Listed here are the band gap and mean nearest-neighbour distance of 12 crystals that contain sulfur, each value calculated with optB88-vdW in CP2K. Calculations of this kind do not show whether all of these crystals can be made, and some of them exist only on paper.

| crystal | structure | band gap (eV) | mean nearest-neighbour distance (Å) |
|---|---|---|---|
| BiSCl | Pnma | 1.75 | 2.7754 |
| WMoS4 | Cm | 0.93 | 2.4186 |
| AgGaS2 | I-42d | 0.81 | 2.3853 |
| Pb4TeSeS2 | Pm | 0.45 | 2.9310 |
| WMoTeS3 | P3m1 | 0.38 | 2.4875 |
| HfTiS4 | P-3m1 | 0.33 | 2.4946 |
| Hf2TiSe3S3 | P3m1 | 0.19 | 2.5524 |
| Cd6Te3Se2S | P3m1 | 0.00 | 2.7226 |
| Hf2TeSeS2 | P3m1 | 0.00 | 2.6278 |
| TiSn3Te4S4 | C2/m | 0.00 | 2.6856 |
| GeS2 | Pa-3 | 0.00 | 2.5073 |
| Ge2SnSb2S6 | R3m | 0.00 | 2.6649 |

In these data the band gap shows no clear dependence on the mean nearest-neighbour distance.